This entry collects density of states near the Fermi level, mean nearest-neighbour distance and formation energy of 8 crystals that contain copper, each obtained with r2SCAN in VASP.

```
crystal            DOS within 0.2 eV of the Fermi level (states/eV per atom)  mean nearest-neighbour distance (Å)  formation energy (eV/atom)
InCuSn2O6 (Amm2)                                                        0.27                                 2.02                     -1.2374
Ba2Cu2AsP (P-6m2)                                                       0.10                                 2.76                     -0.8947
Al3CuRu (I4mm)                                                          0.23                                 2.56                     -0.4801
AlNiCuIr (Pmmm)                                                         0.43                                 2.51                     -0.4247
Al6CuPt (P-6m2)                                                         0.37                                 2.49                     -0.2388
Cu7Au (P-6m2)                                                           0.32                                 2.55                      0.0083
CuSbTe2 (R3m)                                                           0.39                                 2.67                      0.0927
Cu5IrWMo (Amm2)                                                         0.59                                 2.54                      0.2489
```

The density of states near the Fermi level tends to follow the formation energy: a higher formation energy usually comes with a higher density of states near the Fermi level. The tendency does not hold for Cu7Au and AlNiCuIr. With a higher formation energy (0.0083 eV/atom against -0.4247 eV/atom), Cu7Au still has a lower density of states near the Fermi level (0.32 states/eV per atom against 0.43 states/eV per atom). Cu5IrWMo has the highest formation energy in the table (0.2489 eV/atom), and InCuSn2O6 has the lowest formation energy (-1.2374 eV/atom).